# Lattice parameter a and bulk modulus across crystals of space group P-3m1 that contain antimony

This covers 9 crystals of space group P-3m1 that contain antimony. The lattice parameter a and bulk modulus in the table were all obtained from PBEsol calculations in the unnamed code.

```
crystal   a (Å)  bulk modulus (GPa)
La3Sb2S    4.42               65.28
In2AuSb3   4.22               56.49
Sc3Sb2S    3.92               81.17
CaMg2Sb2   4.64               42.63
CuAgSb2    4.25               87.83
Y3Sb2S     4.17               74.16
TiCrSb2    4.04               98.60
AlIn2Sb3   4.21               59.22
BaCd2Sb2   4.77               41.66
```

The highest bulk modulus here belongs to TiCrSb2, at 98.60 GPa. The lowest bulk modulus belongs to BaCd2Sb2, at 41.66 GPa. There is a general tendency for the lattice parameter a to be smaller where the bulk modulus is higher, with some exceptions.

One exception is La3Sb2S compared with In2AuSb3: the bulk modulus of La3Sb2S is higher (65.28 GPa against 56.49 GPa), but its lattice parameter a is larger, at 4.42 Å against 4.22 Å. Look at Sc3Sb2S 81.17 GPa, Y3Sb2S 74.16 GPa, La3Sb2S 65.28 GPa: one element changes down a group, and the bulk modulus decreases every time.